For 19 films that contain arsenic, the band gap and electron affinity were calculated with HSE06@PBE using GPAW 26.7.0, and the results are collected below. All calculations used structures relaxed beforehand with PBEsol.

| crystal | crystal structure | film | band gap (eV) | electron affinity (eV) |
|---|---|---|---|---|
| Al2InSbAs2(100) | Imm2 | 6.3 Å | 0.70 | 4.613 |
| Al2InAsP2(11-20) | P3m1 | 4.0 Å | 2.74 | 3.396 |
| In2AsP(110) | I-42d | 6.3 Å | 1.00 | 4.373 |
| Ga5AsP4(010) | Cm | 3.9 Å | 2.51 | 3.425 |
| AlGa3As2P2(010) | Cm | 9.8 Å | 1.48 | 4.144 |
| Al3SbAsP(010) | Cm | 6.1 Å | 0.76 | 4.901 |
| Al2GaAsP2(11-20) | P3m1 | 7.8 Å | 1.88 | 4.018 |
| Al2InAs3(11-20) | P3m1 | 6.2 Å | 0.95 | 4.653 |
| Ga3InAs2P2(010) | Cm | 4.0 Å | 2.32 | 3.415 |
| AlGa3SbAs3(010) | Cm | 4.1 Å | 2.13 | 3.417 |
| Al2SbAs(11-20) | P3m1 | 4.2 Å | 2.33 | 3.487 |
| Al6SbAs3P2(10-10) | P31m | 6.0 Å | 1.52 | 4.237 |
| AlGa2AsP2(11-20) | P3m1 | 3.9 Å | 2.57 | 3.461 |
| AlGa2As3(010) | Cm | 18.1 Å | 1.50 | 3.878 |
| Ga3AsP2(010) | Imm2 | 11.7 Å | 1.53 | 3.986 |
| GaAs(11-20) | wurtzite | 8.0 Å | 1.99 | 3.537 |
| AlGa4InAs2P4(010) | Cm | 17.8 Å | 1.42 | 4.129 |
| Al2GaAs2P(11-20) | P3m1 | 7.9 Å | 1.79 | 3.963 |
| Al6SbAsP4(010) | Cm | 17.9 Å | 1.21 | 4.248 |

In most cases, the larger the band gap, the smaller the electron affinity. Compared with AlGa2As3(010), Al2GaAsP2(11-20) has a larger band gap (1.88 eV versus 1.50 eV) and yet a larger electron affinity (4.018 eV versus 3.878 eV). The mean electron affinity is 3.761 eV among the 11 crystals that contain gallium and 4.239 eV among the rest. Of all entries, Al3SbAsP(010) has the largest electron affinity, at 4.901 eV, and Al2InAsP2(11-20) the smallest electron affinity, at 3.396 eV.